# Minimum optical phonon frequency, Debye temperature and volume per atom of crystals of space group Cm that contain nickel

For 16 crystals of space group Cm that contain nickel, the minimum optical phonon frequency, Debye temperature and volume per atom below were computed with EAM using LAMMPS.

| crystal | min. optical phonon at Γ (cm⁻¹) | elastic Debye temperature (K) | volume per atom (Å³) |
|---|---|---|---|
| NiCuAgPd | 90.0 | 265 | 14.0 |
| CoNiPd2 | 94.9 | 316 | 13.1 |
| Co3Ni3Pd4 | 78.6 | 302 | 12.8 |
| CoNiPt2 | 79.4 | 269 | 12.7 |
| Fe3CoNiPd | 123.8 | 321 | 12.1 |
| NiCu3Pt2 | 53.3 | 271 | 12.1 |
| Fe3Co3Ni4Pd2 | 74.0 | 346 | 11.9 |
| Co5NiPd | 96.5 | 360 | 11.8 |
| NiCu2Pt | 100.7 | 311 | 11.7 |
| Co4NiCu5 | 81.4 | 388 | 11.5 |
| CoNiCu | 124.1 | 405 | 11.3 |
| Fe2CoNi | 111.6 | 349 | 11.3 |
| Co3NiCu2 | 105.5 | 403 | 11.3 |
| Fe3CoNi3 | 129.3 | 369 | 11.2 |
| Co2Ni3Cu2 | 119.8 | 424 | 11.2 |
| FeCo3Ni | 139.8 | 387 | 11.2 |

The minimum optical phonon frequency is highest for FeCo3Ni, at 139.8 cm⁻¹, and lowest for NiCu3Pt2, at 53.3 cm⁻¹. In most pairs of crystals, the one with the larger volume per atom has the lower minimum optical phonon frequency. Compare CoNiPd2 and Fe3Co3Ni4Pd2: the volume per atom is 13.1 Å³ against 11.9 Å³, so larger for CoNiPd2, but the minimum optical phonon frequency of CoNiPd2, 94.9 cm⁻¹, is higher than the 74.0 cm⁻¹ of Fe3Co3Ni4Pd2. NiCuAgPd is another exception: its volume per atom is larger than that of NiCu3Pt2 (14.0 Å³ against 12.1 Å³), yet its minimum optical phonon frequency of 90.0 cm⁻¹ is higher than the 53.3 cm⁻¹ of NiCu3Pt2. The 3 crystals that contain platinum have a mean minimum optical phonon frequency of 77.8 cm⁻¹, the others one of 105.3 cm⁻¹.